Band gaps across crystals that contain sulfur

We calculate the band gaps of 9 crystals that contain sulfur with HSE06, running PySCF, and collect the results in this table. A prior relaxation with r2SCAN provides the crystal structures for these calculations. The mean atomic mass column needs only the formula of each crystal, not a calculation.

```json
[
  {"crystal": "Ba2Ag2CS", "structure": "P-6m2", "band gap (eV)": 0.0, "mean atomic mass (u)": 89},
  {"crystal": "Ge4Te2SeS", "structure": "C2/m", "band gap (eV)": 0.4, "mean atomic mass (u)": 82},
  {"crystal": "Pb4SeS3", "structure": "Pmmm", "band gap (eV)": 0.7, "mean atomic mass (u)": 125},
  {"crystal": "Pb4TeSe2S", "structure": "C2/m", "band gap (eV)": 0.8, "mean atomic mass (u)": 143},
  {"crystal": "PdPt3S4", "structure": "Fmmm", "band gap (eV)": 1.1, "mean atomic mass (u)": 102},
  {"crystal": "SnS", "structure": "Pnma", "band gap (eV)": 1.4, "mean atomic mass (u)": 75},
  {"crystal": "CdS", "structure": "zinc blende", "band gap (eV)": 1.8, "mean atomic mass (u)": 72},
  {"crystal": "TiSnS4", "structure": "I-4", "band gap (eV)": 1.9, "mean atomic mass (u)": 49},
  {"crystal": "VCu3SeS3", "structure": "R3m", "band gap (eV)": 2.0, "mean atomic mass (u)": 52}
]
```

VCu3SeS3 has the largest band gap in the table, at 2.0 eV, and Ba2Ag2CS has the smallest, at 0.0 eV. A higher mean atomic mass generally goes with a smaller band gap in this table. Compare Pb4TeSe2S with Ba2Ag2CS: Pb4TeSe2S has a higher mean atomic mass (143 u against 89 u), and still its band gap is larger (0.8 eV against 0.0 eV). The mean atomic mass of PdPt3S4 (102 u) is higher than that of Ge4Te2SeS (82 u), and still the band gap of PdPt3S4, 1.1 eV, is larger than the 0.4 eV of Ge4Te2SeS. This pair also runs against the tendency.

Some of these crystals exist only on paper, and the calculations do not show whether all of them can be made.